Point defects in crystals that contain carbon: density of states near the Fermi level and defect formation energy

We calculated density of states near the Fermi level and defect formation energy for 14 point defects in crystals that contain carbon with PBEsol, using Quantum ESPRESSO, and put the results in the table below.

| crystal | crystal structure | defect | DOS within 0.4 eV of the Fermi level (states/eV per atom) | defect formation energy (eV) |
|---|---|---|---|---|
| ZrTiC2 | R-3m | Ti-on-Zr antisite, cell of 28 atoms | 0.169 | 0.2 |
| TiNbC2 | R-3m | C vacancy, cell of 27 atoms | 0.284 | 0.3 |
| Nb6C5N | P-31m | C vacancy (site 1 of 3), cell of 35 atoms | 0.433 | 0.4 |
| ZrC | rock salt | O interstitial, cell of 33 atoms | 0.162 | 0.6 |
| Ti2CN | P-3m1 | C vacancy (site 2 of 2), cell of 47 atoms | 0.326 | 1.1 |
| Si3C | P-4m2 | C vacancy, cell of 31 atoms | 0.255 | 1.9 |
| WSiC2 | P3m1 | C-on-W antisite (site 2 of 2), cell of 32 atoms | 0.300 | 2.0 |
| Ti5C2N3 | R-3m | O interstitial, cell of 41 atoms | 0.321 | 2.2 |
| Sr2Sc2As2C | P-6m2 | Sr vacancy, cell of 27 atoms | 0.413 | 2.4 |
| Si4GeC3 | P-43m | Ge interstitial, cell of 33 atoms | 0.101 | 2.9 |
| Zr2CS | P6_3/mmc | C vacancy, cell of 31 atoms | 0.334 | 3.1 |
| ZrTa3C4 | Pm-3m | Ta vacancy, cell of 31 atoms | 0.258 | 5.2 |
| Ti4In2CN | P-3m1 | Ti vacancy (next to 3 C), cell of 31 atoms | 0.538 | 5.2 |
| ScBC | P6_3/mmc | C interstitial, cell of 25 atoms | 0.190 | 5.7 |

Of all the crystals listed, the Ti vacancy in Ti4In2CN comes out with the highest density of states near the Fermi level, 0.538 states/eV per atom, while the Ge interstitial in Si4GeC3 has the lowest, 0.101 states/eV per atom. If you try to line up density of states near the Fermi level against defect formation energy here, no pattern really shows up. Of the crystals listed, 4 contain nitrogen. Their density of states near the Fermi level averages 0.405 states/eV per atom, against 0.247 states/eV per atom for the remaining ones. The C vacancy in Si3C and the Ta vacancy in ZrTa3C4 show that matching density of states near the Fermi level doesn't mean matching defect formation energy: 0.255 states/eV per atom and 0.258 states/eV per atom for density of states near the Fermi level, but 1.9 eV and 5.2 eV for defect formation energy. The defects here are neutral, and their energies are for atoms exchanged with the pure elements.